Here are 6 oxygen-doped crystals, each with its distance to the site's neighbours, maximum gap near the Fermi level and change in volume per atom. None of these numbers is measured. They come from PBE calculations that I ran in VASP 6.6.1.

| crystal | crystal structure | defect | mean distance to neighbours (Å) | max. gap near the Fermi level (eV) | change in volume (%) |
|---|---|---|---|---|---|
| Sc3In2N5 | C2/m | O-doped, cell of 30 atoms | 2.37 | 1.20 | 0.07 |
| ScInN2 | P3m1 | O-doped, +3.6% biaxial strain in the (0001) plane, cell of 36 atoms | 2.24 | 0.79 | 0.73 |
| Al4PN3 | Pm | O-doped, +1.5% biaxial strain in the (001) plane, cell of 32 atoms | 2.05 | 0.24 | 0.66 |
| ScN | zinc blende | O-doped, cell of 32 atoms | 2.14 | 2.27 | -0.14 |
| Al5InN6 | Cm | O-doped, cell of 36 atoms | 2.04 | 2.16 | 1.12 |
| CsCl | CsCl type | O-doped, cell of 32 atoms | 3.54 | 3.45 | -1.40 |

O-doped Al5InN6 has the largest change in volume per atom here (1.12 %), while O-doped CsCl sits at the other end with -1.40 %. I see a general tendency for the change in volume per atom to be smaller when the distance to the site's neighbours is larger. It is a tendency, not a law. The tendency does not hold for O-doped Sc3In2N5 compared with O-doped ScN. Although the distance to the site's neighbours of O-doped Sc3In2N5 is larger (2.37 Å against 2.14 Å), its change in volume per atom, 0.07 %, is larger than the -0.14 % of O-doped ScN. The 3 crystals that contain indium average 0.64 % in change in volume per atom. The remaining ones average -0.29 %.